# Crystals that contain tantalum compared by elastic constant C13 and volume per atom

None of the numbers in this table were measured. They are the elastic constant C13 and volume per atom of 14 crystals that contain tantalum, computed with PET-OMAD-S in UPET 0.3.1.

| crystal | C13 (GPa) | volume per atom (Å³) |
|---|---|---|
| TaNbAs2 (R-3m) | 151.1 | 17.814 |
| ZrTaAl2 (P4/mmm) | 97.7 | 17.462 |
| ZrTi2Ta2Si5 (R3m) | 119.0 | 16.742 |
| TaAl2W5 (P-4m2) | 124.0 | 15.490 |
| TaMoSi (P-62m) | 157.9 | 15.024 |
| TaWMo2Si8 (I-4m2) | 101.0 | 13.576 |
| TaMoN (P4/nmm) | 170.2 | 12.124 |
| TaVN (P3m1) | 183.3 | 11.740 |
| TaVN (P4/nmm) | 140.6 | 11.333 |
| Ta5Nb3C8 (R3m) | 222.2 | 10.977 |
| TaNb3N4 (P-6m2) | 156.1 | 10.665 |
| HfTiTaN3 (P3m1) | 230.7 | 10.389 |
| TaW2CN2 (P-6m2) | 222.4 | 10.344 |
| Ti2Ta2VC5 (R-3m) | 177.5 | 10.078 |

The volume per atom and the elastic constant C13 are broadly linked in an inverse way, in that crystals with a larger volume per atom mostly show a lower elastic constant C13. One exception is TaNbAs2. Its volume per atom of 17.814 Å³ is larger than the 13.576 Å³ of TaWMo2Si8, but its elastic constant C13, at 151.1 GPa, is higher than that of TaWMo2Si8, at 101.0 GPa. Likewise, when TaMoSi is compared with TaVN (P4/nmm), the volume per atom is larger for TaMoSi (15.024 Å³, against 11.333 Å³ for TaVN (P4/nmm)), but the elastic constant C13 of TaMoSi is higher than that of TaVN (P4/nmm), with 157.9 GPa against 140.6 GPa. If we separate the 3 crystals that contain carbon from the rest, the mean elastic constant C13 comes to 207.4 GPa for that group and 148.3 GPa for the others. It is worth keeping in mind that such calculations cannot tell whether every one of these crystals can be produced. Some of them are known only from theory.